# The work function, density of states near the Fermi level and surface energy of films that contain chromium

For 8 films that contain chromium, the following table gives the work function, density of states near the Fermi level and surface energy as calculated with r2SCAN in GPAW 26.7.0.

| crystal | crystal structure | film | work function (eV) | DOS within 0.2 eV of the Fermi level (states/eV per atom) | surface energy (J/m²) |
|---|---|---|---|---|---|
| CrMoSi2(001) | P2_1 | 4.7 Å | 4.1 | 0.79 | 2.19 |
| Cr2In(101) | I4/mmm | 8.6 Å | 3.7 | 0.69 | 1.88 |
| Nb2Cr2CN(110) | P4mm | 8.6 Å | 4.1 | 0.55 | 2.04 |
| TiCrC2(11-20) | R-3m | 4.4 Å | 4.3 | 0.52 | 3.09 |
| Nb2CrCN2(010) | Imm2 | 8.6 Å | 3.4 | 0.37 | 1.34 |
| CrP2(100) | C2/m | 14.1 Å | 4.7 | 0.34 | 1.50 |
| CrB4(010) | Pnnm | 10.9 Å | 6.0 | 0.28 | 4.24 |
| HfTiCrN3(010) | Imm2 | 8.6 Å | 2.8 | 0.22 | 1.29 |

In most cases, a crystal with a larger work function also has a higher surface energy. CrP2(100) and CrMoSi2(001) go against this tendency: CrP2(100) has the larger work function (4.7 eV against 4.1 eV), yet its surface energy is lower (1.50 J/m² against 2.19 J/m²).